Calculated refractive index and longitudinal speed of sound of crystals that contain lithium

We report the refractive index and longitudinal speed of sound of 7 crystals that contain lithium, calculated at the PBE level with VASP.

```
crystal      structure  long-wavelength refractive index  longitudinal speed of sound (km/s)
KLi2AgF4           I-4                              1.52                                3.89
Li3Al2GaO6        P31m                              1.81                                6.85
LiScO2           P-6m2                              1.99                                8.31
LiCuO             Cmme                              2.28                                4.55
Li4H3IO3        P2_1/m                              1.61                                3.64
LiTa2AgO6         Cmmm                              2.47                                6.00
Na3LiBr2Cl2       Cmm2                              1.51                                3.19
```

On the whole, the data show a positive tendency, with a higher refractive index mostly found alongside a higher longitudinal speed of sound. Comparing Li3Al2GaO6 with LiCuO illustrates a departure from the trend. With a longitudinal speed of sound of 6.85 km/s against 4.55 km/s, Li3Al2GaO6 might be expected to follow the pattern, yet its refractive index of 1.81 is lower than the 2.28 found for LiCuO. LiScO2 shows the highest longitudinal speed of sound of the set (8.31 km/s). At the other end lies Na3LiBr2Cl2, with 3.19 km/s.

Calculations of this sort leave open whether every crystal here can be made, and some remain purely theoretical.